For 14 crystals that contain hafnium, mean nearest-neighbour distance, density of states near the Fermi level and formation energy were calculated with the unnamed code at the PBE level, and the results are collected below.

```
crystal            mean nearest-neighbour distance (Å)  DOS within 0.2 eV of the Fermi level (states/eV per atom)  formation energy (eV/atom)
ZrHf2Ta3Sb2 (Pm)                                  2.78                                                        1.1                     -0.1407
Hf3B2 (P6_3/mmc)                                  2.33                                                        0.6                     -0.2963
HfTi2MoSi4 (Pmmm)                                 2.59                                                        0.6                     -0.3840
HfVSi4 (Amm2)                                     2.52                                                        0.6                     -0.3945
HfWCN (P3m1)                                      2.22                                                        0.4                     -0.5813
HfNb2VC4 (R3m)                                    2.21                                                        0.4                     -0.6419
Hf2PbC (P6_3/mmc)                                 2.51                                                        0.4                     -0.6470
HfTaCN (Pmm2)                                     2.27                                                        0.6                     -0.6994
HfTa2C3 (I4/mmm)                                  2.24                                                        0.3                     -0.7765
HfVCN (R3m)                                       2.16                                                        0.5                     -0.9891
HfTaNb2N4 (P3m1)                                  2.21                                                        0.2                     -1.2043
HfTi3CN3 (R3m)                                    2.16                                                        0.4                     -1.4963
ScHfN2 (P4/nmm)                                   2.22                                                        0.2                     -1.8410
Sr2HfFeO6 (Fm-3m)                                 2.09                                                        0.4                     -2.6176
```

In general, the mean nearest-neighbour distance is larger where the formation energy is higher, with some exceptions. Against this trend, HfNb2VC4 has a higher formation energy than HfTa2C3 (-0.6419 eV/atom and -0.7765 eV/atom), but its mean nearest-neighbour distance of 2.21 Å is smaller than the 2.24 Å of HfTa2C3. At 2.78 Å, the mean nearest-neighbour distance of ZrHf2Ta3Sb2 is the largest in the set, while Sr2HfFeO6 comes lowest with 2.09 Å.